The table lists the change in volume per atom and density of states near the Fermi level of 18 point defects in crystals that contain nitrogen. We calculate all values with PBEsol in VASP.

| crystal | crystal structure | defect | change in volume (%) | DOS within 0.4 eV of the Fermi level (states/eV per atom) |
|---|---|---|---|---|
| TaWCN | Pmm2 | B-doped, cell of 32 atoms | 0.564 | 0.167 |
| ZrHfCN | R3m | 25% O | 0.071 | 0.246 |
| Zr4HfN5 | I4/mmm | 25% Ti | −3.575 | 0.358 |
| B2PN | P3m1 | Te-doped, cell of 48 atoms | 2.109 | 0.067 |
| HfTiN2 | P-3m1 | 16.7% Ta | −0.717 | 0.363 |
| TiN | rock salt | 12.5% Zr | 3.687 | 0.403 |
| ZrTiN2 | P4/mmm | Hf-doped, cell of 32 atoms | 1.119 | 0.380 |
| HfTi7N8 | C2/m | 12.5% O | 0.331 | 0.411 |
| HfTiCN | P4/mmm | 12.5% V, −1% biaxial strain in the (001) plane | −0.152 | 0.302 |
| WMoN | I4_1md | 10% B | 0.638 | 0.557 |
| Ti2CN | R-3m | Mo-doped, cell of 28 atoms | 0.272 | 0.311 |
| AlGaAsN | Pm | 25% S | −0.510 | 0.142 |
| Hf2Ti2CN3 | P4/mmm | B-doped, cell of 32 atoms | 0.577 | 0.345 |
| Ta2V2CrN5 | P3m1 | 6.67% C | 0.365 | 0.354 |
| NaScI2N2 | P4/mbm | 25% S | −5.902 | 0.393 |
| HfTi3C2N2 | P4/mmm | Mo-doped, cell of 32 atoms | 0.035 | 0.324 |
| Nb2VN3 | P-6m2 | 8.33% Ta | 0.018 | 0.201 |
| ZrHfN2 | P4/mmm | As-doped, cell of 32 atoms | 4.325 | 0.305 |

The largest change in volume per atom we find is that of As-doped ZrHfN2, 4.325 %, and the smallest change in volume per atom is that of NaScI2N2 with 25% S, −5.902 %. We find no clear connection between the density of states near the Fermi level and the change in volume per atom of these crystals. HfTiCN with 12.5% V and As-doped ZrHfN2 have nearly the same density of states near the Fermi level (0.302 states/eV per atom and 0.305 states/eV per atom), but their changes in volume per atom differ clearly (−0.152 % and 4.325 %).